**Elastic constant C33, mean nearest-neighbour distance, elastic constant C13 and bulk modulus in a set of crystals of space group I-42d**

The table lists 8 crystals of space group I-42d. For each, it gives the elastic constant C33, mean nearest-neighbour distance, elastic constant C13 and bulk modulus. All values were calculated with HSE06 in the unnamed plane-wave code.

```
crystal,C33 (GPa),mean nearest-neighbour distance (Å),C13 (GPa),bulk modulus (GPa)
CO2,341.5,1.383,131,161.2
AgAsN2,183.8,1.936,124,146.7
Ga2SiS,108.2,2.400,47,67.7
LiGaSe2,57.0,2.450,34,39.3
MgHgTe2,51.1,2.809,33,38.6
GeO2,56.9,1.740,24,28.8
SiO2,91.7,1.610,16,26.1
SnO2,22.1,1.932,13,16.2
```

The top value of the elastic constant C13 belongs to CO2: 131 GPa. The bottom value belongs to SnO2: 13 GPa. Ranked by elastic constant C13, the crystals stand in exactly the order they have when ranked by bulk modulus.